For 16 crystals that contain aluminium I computed the maximum zone-centre phonon frequency without LO shift, Young's modulus and minimum optical phonon frequency with PET-OMat-S in UPET, and the results are collected in the table below.

| crystal | max. phonon at Γ, no LO shift (cm⁻¹) | Young's modulus (GPa) | min. optical phonon at Γ (cm⁻¹) |
|---|---|---|---|
| Sc3AlN4 (Pmmm) | 673 | 360.30 | −26.46 |
| Al3GaB2N6 (P31m) | 913 | 341.89 | 202.36 |
| MnAlFe2 (Heusler) | 369 | 313.20 | 235.12 |
| Al2RuBiO6 (R3) | 656 | 195.75 | 126.77 |
| AlB3As4 (P-43m) | 622 | 181.19 | 143.30 |
| LuAl3 (Cu3Au type) | 272 | 148.51 | 181.14 |
| Ti4TaNb2Al9 (Pmmm) | 328 | 135.08 | 78.89 |
| Al5Co3 (Pm) | 481 | 124.57 | 79.96 |
| Al3Ga2As4N (I-4m2) | 464 | 111.44 | 62.28 |
| AlGa2As3 (Cm) | 359 | 97.66 | 60.38 |
| Al2In4As3P3 (Cm) | 371 | 81.00 | 44.56 |
| Al5Ag3 (Amm2) | 300 | 67.30 | 64.78 |
| AlIn3Bi2As2 (Cm) | 307 | 53.65 | 27.76 |
| Al11Cd (Amm2) | 299 | 46.00 | 47.55 |
| Na2Al2SiSn (P4mm) | 323 | 42.76 | 74.94 |
| Al7Co (P-6m2) | 349 | 31.11 | 22.47 |

Crystals with a higher Young's modulus tend to have a higher maximum zone-centre phonon frequency without LO shift as well, though the trend is not strict. One pair that goes against the trend is LuAl3 and Al7Co. The Young's modulus is 148.51 GPa for LuAl3 and 31.11 GPa for Al7Co, while the maximum zone-centre phonon frequency without LO shift is 272 cm⁻¹ and 349 cm⁻¹, so the maximum zone-centre phonon frequency without LO shift of LuAl3 is lower despite its higher Young's modulus. The mean maximum zone-centre phonon frequency without LO shift is 683 cm⁻¹ over the 3 crystals that contain nitrogen and 387 cm⁻¹ over the others. As for the phonon table, the negative frequencies are imaginary ones written with a minus sign. Their presence means this form of the structure is not stable.